Crystals that contain silver: minimum optical phonon frequency and elastic constant C13

Calculated with PET-OMAD-S in UPET: minimum optical phonon frequency and elastic constant C13 of 10 crystals that contain silver.

\begin{tabular}{lrrr}
\hline
crystal & structure & min. optical phonon at Γ (cm⁻¹) & C13 (GPa) \\
\hline
Zn2InAgSe4 & I-42m & 48.49 & 49 \\
Ba2Ag2TeC & P-6m2 & -50.96 & 22 \\
ZrZnAgC2 & I-4m2 & 70.83 & 70 \\
Hf2CdAg & P4mm & 82.55 & 83 \\
Ag6RhIr & P-6m2 & 80.21 & 97 \\
GaAgO2 & P6\_3/mmc & 33.01 & 78 \\
La2ZnAgSb4 & P-4m2 & 36.54 & 47 \\
Zn2CuAg & P4/mmm & 105.49 & 111 \\
GaAgSnS4 & I-4 & 56.53 & 29 \\
TlAgSe2 & I-42d & 32.53 & 43 \\
\hline
\end{tabular}

The minimum optical phonon frequency ranges from −50.96 cm⁻¹ for Ba2Ag2TeC to 105.49 cm⁻¹ for Zn2CuAg. Mostly, the minimum optical phonon frequency is higher in crystals whose elastic constant C13 is higher. GaAgO2 and GaAgSnS4 go against this. GaAgO2 has the higher elastic constant C13 (78 GPa against 29 GPa), yet its minimum optical phonon frequency is lower: 33.01 cm⁻¹ against 56.53 cm⁻¹.

Any negative value among the phonon frequencies stands for an imaginary frequency. The structure is then not stable in this form.